**A table of crystals of two elements with their minimum direct gaps**

For 13 crystals of two elements, the table gives the minimum direct gaps. These are calculated values, obtained with PBEsol0 in PySCF. Before these calculations, the structures were relaxed with a different method, r2SCAN. We include the mean atomic mass for reference. It comes from the chemical formula, not from the calculations.

\begin{tabular}{lrrr}
\hline
crystal & structure & minimum direct gap (eV) & mean atomic mass (u) \\
\hline
CdS & wurtzite & 2.6 & 72.2 \\
CuI & zinc blende & 2.7 & 95.2 \\
NaI & rock salt & 5.1 & 74.9 \\
Rb2S & antifluorite & 4.0 & 67.7 \\
CuBr & zinc blende & 2.2 & 71.7 \\
Rb2Se & antifluorite & 3.6 & 83.3 \\
SiSn & P-6m2 & 1.3 & 73.4 \\
GeTe & R3m & 1.6 & 100.1 \\
HfC & zinc blende & 1.6 & 95.3 \\
TiC & zinc blende & 1.8 & 29.9 \\
CuCl & zinc blende & 2.4 & 49.5 \\
SnC & zinc blende & 3.2 & 65.4 \\
Rb2Te & antifluorite & 3.4 & 99.5 \\
\hline
\end{tabular}

The minimum direct gap and the mean atomic mass do not appear to be related in any clear way here. Splitting the table in two, we find a mean minimum direct gap of 3.7 eV for the 3 crystals that contain rubidium and of 2.5 eV for the rest.